### Point defects in crystals that contain rhodium: outward shift of the neighbours and defect formation energy

The table lists the outward shift of the neighbours and defect formation energy of 13 point defects in crystals that contain rhodium, which we calculate with PBEsol in VASP 6.6.1.

| crystal | crystal structure | defect | mean outward shift of neighbours (Å) | defect formation energy (eV) |
|---|---|---|---|---|
| NiRhAs | P4/nmm | Rh-on-Ni antisite, cell of 24 atoms | 0.04 | 0.39 |
| YRh2 | cubic Laves | Y vacancy, cell of 23 atoms | -0.06 | 1.13 |
| Al4NiRhRu2 | Pmm2 | Al vacancy (next to 6 Al, 2 Rh and 6 Ru), cell of 31 atoms | -0.02 | 4.47 |
| Cd2Rh | P4/mmm | Rh-on-Cd antisite, −0.8% biaxial strain in the (001) plane, cell of 24 atoms | -0.13 | 2.10 |
| Al2RhRu | P4/mmm | Rh vacancy, cell of 31 atoms | -0.03 | 2.56 |
| LiAl2Rh | I4/mmm | Rh vacancy, +2% biaxial strain in the (001) plane, cell of 31 atoms | 0.05 | 3.17 |
| Rh3Pb2Se2 | R-3m | Rh-on-Pb antisite (8-fold site), cell of 28 atoms | -0.07 | 2.47 |
| Al3Rh | Cu3Au type | Al-on-Rh antisite, cell of 32 atoms | 0.02 | 2.92 |
| Al2RhIr | P4/mmm | Al-on-Rh antisite, cell of 32 atoms | 0.06 | 2.73 |
| MnRh2O4 | spinel | Rh-on-Mn antisite, cell of 28 atoms | 0.06 | 3.20 |
| LiRh | WC type | Rh vacancy, cell of 35 atoms | -0.01 | 1.66 |
| Ga2Rh5As | Pbam | Rh-on-Ga antisite, cell of 32 atoms | 0.01 | 2.67 |
| CoRh2O4 | spinel | Co vacancy, cell of 27 atoms | 0.16 | 0.79 |

The Co vacancy in CoRh2O4 shows the largest outward shift of the neighbours in the table (0.16 Å), while the Rh-on-Cd antisite in Cd2Rh shows the smallest (-0.13 Å). The defect formation energy does not follow the outward shift of the neighbours in any clear way here.